# Computed values of mean nearest-neighbour distance and density of states near the Fermi level for crystals of space group P2/m

The following table contains calculated mean nearest-neighbour distance and density of states near the Fermi level for 9 crystals of space group P2/m. The calculations used PBE as implemented in GPAW.

| crystal | mean nearest-neighbour distance (Å) | DOS within 0.2 eV of the Fermi level (states/eV per atom) |
|---|---|---|
| WMo7 | 2.736 | 0.641 |
| PtW3 | 2.678 | 0.764 |
| NiPtMo2 | 2.675 | 1.069 |
| NiMo | 2.595 | 0.898 |
| Zn3Ga3Pt4 | 2.544 | 0.370 |
| NiRu | 2.544 | 1.484 |
| Al5Co2Ru3 | 2.531 | 0.651 |
| Cu3Pt | 2.527 | 0.396 |
| FeNi | 2.498 | 0.806 |

For these crystals, the mean nearest-neighbour distance and the density of states near the Fermi level appear unrelated. The mean nearest-neighbour distance is largest for WMo7, at 2.736 Å, and smallest for FeNi, at 2.498 Å.